**Tabulated band gap and mean nearest-neighbour distance of sheets that contain bismuth**

This table collects the band gap and mean nearest-neighbour distance of 14 sheets that contain bismuth. Each value was calculated in GPAW with PBE.

```
crystal	band gap (eV)	mean nearest-neighbour distance (Å)
GeSnBi4S8	0.00	2.720
TaBiSe2O2	0.00	2.367
Bi3Se4	0.00	2.926
BiPTe2Se	0.59	2.877
In3BiTe4Se2	0.65	2.838
AgBiP2Te6	0.68	2.552
Bi3SbSe6	0.71	2.869
Bi2SbAsTe3S3	0.77	2.729
Sc3BiTe2Se2S2	0.81	2.668
Bi2As2Te2SeS3	0.85	2.668
Bi6Te5Se3S	0.95	3.017
Sc3BiTeSe2S3	0.98	2.633
BiSbI5Br	2.33	2.994
Bi2I3Cl3	2.75	2.867
```

With 3.017 Å, the mean nearest-neighbour distance of Bi6Te5Se3S is the largest in the table. That of TaBiSe2O2, 2.367 Å, is the smallest. The band gap and the mean nearest-neighbour distance show no clear relation in this table.